Net spin moment per atom and volume per atom for crystals that contain platinum

The table below lists the net spin moment per atom and volume per atom of 8 crystals that contain platinum, calculated with PBEsol in VASP 6.6.1.

| crystal | net moment per atom (μB) | volume per atom (Å³) |
|---|---|---|
| Fe3CoPt3 (Cm) | 1.6 | 13.0 |
| Mn2Fe2Co3Pt7 (P4mm) | 1.5 | 13.4 |
| Mn3Ni8Pt (C2/m) | 1.1 | 11.3 |
| FeNiPt2 (Pmm2) | 1.1 | 13.3 |
| CoPt2 (I4/mmm) | 0.9 | 13.6 |
| NiPd2Pt2 (Cm) | 0.4 | 14.0 |
| Ni6PtSn (P4/mmm) | 0.2 | 12.0 |
| CoPtRu6Si8 (Pm) | 0.0 | 13.2 |

The volume per atom ranges from 11.3 Å³ for Mn3Ni8Pt to 14.0 Å³ for NiPd2Pt2. No clear connection between volume per atom and net spin moment per atom appears in these data. A close match in volume per atom does not mean a close match in net spin moment per atom: FeNiPt2 and CoPtRu6Si8 have 13.3 Å³ and 13.2 Å³, but 1.1 μB and 0.0 μB.